We calculated the volume per atom and density for 6 crystals that contain gallium with optB86b-vdW+U in VASP, and the results are listed below.

```
crystal	structure	volume per atom (Å³)	density (g/cm³)
GaInO2	P4mm	15.93	5.6
GaHgO2	P4mm	14.76	8.5
LiGaO2	P4mm	13.11	3.4
GaAgO2	P4/mmm	12.82	6.8
GaCuO2	P4mm	12.60	5.4
GaCuO2	P6_3/mmc	11.10	6.2
```

The volume per atom does not follow the density in any clear way for these crystals. To get the density, divide the mean atomic mass (in u) by the volume per atom (in Å³), then multiply by 1.6605. The result is in g/cm³. Of all the crystals in the table, GaHgO2 has the highest density, 8.5 g/cm³, and LiGaO2 has the lowest, 3.4 g/cm³.